### Calculated mean nearest-neighbour distance and density of crystals that contain antimony

Using LDA calculations run in SIESTA, the mean nearest-neighbour distance and density were determined for 12 crystals that contain antimony. The results are shown below. Unlike the other columns, the mean atomic mass does not come from the calculations. It is fixed by the formula of each crystal.

| crystal | structure | mean nearest-neighbour distance (Å) | density (g/cm³) | mean atomic mass (u) |
|---|---|---|---|---|
| Bi5SbSe6 | P3m1 | 2.921 | 8.0 | 136.71 |
| BiSbTe3 | R-3m | 3.062 | 7.3 | 142.71 |
| Bi2Sb2Te5Se | Cm | 3.036 | 7.3 | 137.85 |
| Ge2BiSbTe5 | P3m1 | 2.981 | 7.1 | 123.78 |
| GaIn2SbN2 | P3m1 | 2.158 | 6.8 | 74.86 |
| In4Sb2PN | R3m | 2.488 | 5.8 | 93.47 |
| GaIn2Sb3 | I-4m2 | 2.732 | 5.7 | 110.77 |
| In3SbAs2 | I-4m2 | 2.668 | 5.7 | 102.68 |
| AlInSbAs | P3m1 | 2.549 | 5.0 | 84.62 |
| Al4Ga4Sb5As3 | P3m1 | 2.534 | 4.8 | 76.27 |
| LiSbO2 | P3m1 | 2.158 | 4.7 | 40.17 |
| Al4Sb3N | P-4m2 | 2.403 | 4.5 | 60.90 |

The two ends of the range in density are marked by Bi5SbSe6, with 8.0 g/cm³, and by Al4Sb3N, with 4.5 g/cm³. On the whole, the mean atomic mass follows the density, with crystals of higher density mostly showing a higher mean atomic mass.

The trend does not hold for every pair. For GaIn2SbN2 the density is 6.8 g/cm³, higher than the 5.7 g/cm³ of GaIn2Sb3, but the mean atomic mass of GaIn2SbN2 is 74.86 u, which is lower than the 110.77 u found for GaIn2Sb3. GaIn2Sb3 is less dense than GaIn2SbN2 even though its atoms are heavier. The reason is that they take up more room, with a volume per atom of 32.060 Å³ against 18.225 Å³. Since density is the mean atomic mass divided by the volume per atom, the extra room more than offsets the extra mass.